### Computed density and volume per atom in a set of crystals of space group R-3m

This table holds calculated density and volume per atom for 18 crystals of space group R-3m. The method was r2SCAN, and the program VASP. Mean atomic masses follow from the formulas alone and are not part of the computed results.

```
crystal,density (g/cm³),mean atomic mass (u),volume per atom (Å³)
Ca3MgC4N8,2.3,19,13.5
Y2Sc3N5,5.0,38,12.7
Co4NiSi10,5.1,38,12.6
GaN,5.8,42,12.0
Sr3Tc2O8,5.0,45,14.9
KBiF4,5.3,54,17.1
CdSi2,4.6,56,20.2
MnTl4SnF12,6.5,68,17.4
Y2Zn17,7.3,68,15.5
Zr4WSi5,6.1,69,18.8
RbICl2,3.5,71,33.6
Zn2AsBr,5.8,71,20.5
SiSn,4.5,73,27.1
Ni4CuAgSn2,9.8,80,13.7
NbWSi2,8.5,83,16.3
HgSnSe2,7.9,119,25.2
Hf3Sb2,10.8,156,24.0
IrPb,16.7,200,19.8
```

As a tendency, the crystals whose volume per atom is larger also show a higher mean atomic mass. An exception is found in CdSi2 and Ni4CuAgSn2: the volume per atom of CdSi2 is larger (20.2 Å³ against 13.7 Å³), but its mean atomic mass of 56 u is lower than the 80 u of Ni4CuAgSn2.